Using MACE with MACE-MPA-0, we computed outward shift of the neighbours, maximum shift of a host atom and defect formation energy for 15 nitrogen vacancies in crystals that contain nitrogen. The values follow.

```
crystal     crystal structure                                                                                defect  mean outward shift of neighbours (Å)  max. shift of a host atom (Å)  defect formation energy (eV)
AlIn5N6                  P3m1                                             N vacancy (site 1 of 6), cell of 35 atoms                                  0.07                           0.49                          2.81
SrSiN2                 P2_1/c                                             N vacancy (3-fold site), cell of 31 atoms                                 −0.14                           0.23                          3.47
YSc4N5                 I4/mmm                                    N vacancy (next to 5 Sc and 1 Y), cell of 49 atoms                                  0.13                           0.15                          2.90
YSc4GaN6                 P2/m                                             N vacancy (site 2 of 4), cell of 23 atoms                                  0.09                           0.19                          3.53
ZrSi3Ge2N8                 Pm                                             N vacancy (site 1 of 8), cell of 41 atoms                                 −0.08                           0.26                          3.03
In6PN5                   P3m1                                             N vacancy (site 3 of 5), cell of 35 atoms                                 −0.14                           0.63                          0.78
AlGa2In3N6               P31m                                   N vacancy (next to 1 Ga and 3 In), cell of 35 atoms                                 −0.12                           0.22                          0.99
Sc3AlN4                 Pm-3m                                   N vacancy (next to 2 Al and 4 Sc), cell of 31 atoms                                  0.12                           0.19                          2.40
NbN                 NiAs type                                                           N vacancy, cell of 35 atoms                                 −0.02                           0.05                          1.86
ZrTiN2                 P4/mmm                                   N vacancy (next to 2 Ti and 4 Zr), cell of 31 atoms                                  0.04                           0.11                          2.86
TiMo3N4                 P-6m2  N vacancy (next to 6 Mo), +1.5% biaxial strain in the (0001) plane, cell of 31 atoms                                 −0.09                           0.12                          1.42
Al2B3N5                    C2                                             N vacancy (site 1 of 3), cell of 29 atoms                                  0.11                           0.36                          4.57
ScAl2In3N6               P3m1                                             N vacancy (site 2 of 6), cell of 35 atoms                                 −0.09                           0.19                          1.23
V2N                     P-31m                                             N vacancy (site 1 of 2), cell of 26 atoms                                  0.00                           0.03                          3.19
HfNbCN                    R3m                                                           N vacancy, cell of 27 atoms                                  0.04                           0.05                          2.57
```

Across these crystals, the maximum shift of a host atom says little about the outward shift of the neighbours.

Neutral defects only. Atoms are exchanged with the pure elements.